This table gives the volume per atom, minimum optical phonon frequency and maximum zone-centre phonon frequency without LO shift of 9 crystals of space group C2/m, as obtained from PET-MAD-S 1.6 calculations carried out in UPET 0.3.1.

| crystal | volume per atom (Å³) | min. optical phonon at Γ (cm⁻¹) | max. phonon at Γ, no LO shift (cm⁻¹) |
|---|---|---|---|
| Na2AlCoO4 | 9.303 | 202 | 617.47 |
| Sc4GaInN6 | 11.261 | 107 | 635.10 |
| YSc2AlN4 | 11.527 | 29 | 674.88 |
| YSc4N5 | 11.969 | 175 | 618.02 |
| TiWSi4 | 13.577 | 205 | 389.23 |
| Sr2Ta2GaIr4 | 21.979 | 72 | 276.25 |
| In2BSb2P | 23.538 | -59 | 1021.30 |
| Pb4TeSe2S | 30.166 | 24 | 169.39 |
| Pb8Te7Se | 34.437 | 22 | 124.46 |

Of all entries, Pb8Te7Se shows the largest volume per atom, at 34.437 Å³, while Na2AlCoO4 shows the smallest volume per atom, at 9.303 Å³. Looking down the table, one sees that the minimum optical phonon frequency mostly runs opposite to the volume per atom: crystals with a larger volume per atom usually have a lower minimum optical phonon frequency.

A comparison of TiWSi4 with Sc4GaInN6 runs against this tendency: TiWSi4 has a larger volume per atom (13.577 Å³ against 11.261 Å³), and yet its minimum optical phonon frequency, 205 cm⁻¹, is higher than the 107 cm⁻¹ of Sc4GaInN6. If the table is split into the 3 crystals that contain nitrogen and the others, the mean volume per atom is 11.586 Å³ for the first group and 22.167 Å³ for the second. In the table above, negative phonon frequencies are used to denote imaginary frequencies. An imaginary frequency means that the structure is not stable in this form.